## Density, phonon-limited resistivity at 300 K and electron mean free path at 300 K, crystals that contain aluminium

This table gives 9 crystals that contain aluminium with their density, phonon-limited resistivity at 300 K and electron mean free path at 300 K, calculated in the unnamed code with PBEsol.

| crystal | structure | density (g/cm³) | resistivity from phonons at 300 K (μΩ cm) | electron mean free path at 300 K (nm) |
|---|---|---|---|---|
| Al2RhIr | Heusler | 10.9 | 5.2 | 57 |
| Al4CuRh5 | P4/mmm | 8.8 | 8.7 | 25 |
| ZrTaAlC | P6_3mc | 8.4 | 16.9 | 12 |
| Al2Ir | P4/mmm | 8.1 | 9.5 | 15 |
| AlGaCo2 | P4/mmm | 7.9 | 5.6 | 40 |
| AlCu2 | Cmcm | 7.0 | 4.7 | 19 |
| Zr3Al3NiCu2 | P-62m | 6.2 | 63.9 | 5 |
| Al5Ag | P2/m | 4.1 | 6.4 | 13 |
| CaAl2Ga2 | P-3m1 | 3.5 | 25.7 | 6 |

Of all entries, Al2RhIr has the highest density, 10.9 g/cm³, and CaAl2Ga2 the lowest density, 3.5 g/cm³. Electron mean free path at 300 K tends to be longer where density is higher. One exception: the density of ZrTaAlC is higher than that of AlCu2, 8.4 g/cm³ against 7.0 g/cm³, yet its electron mean free path at 300 K, 12 nm, is shorter than 19 nm.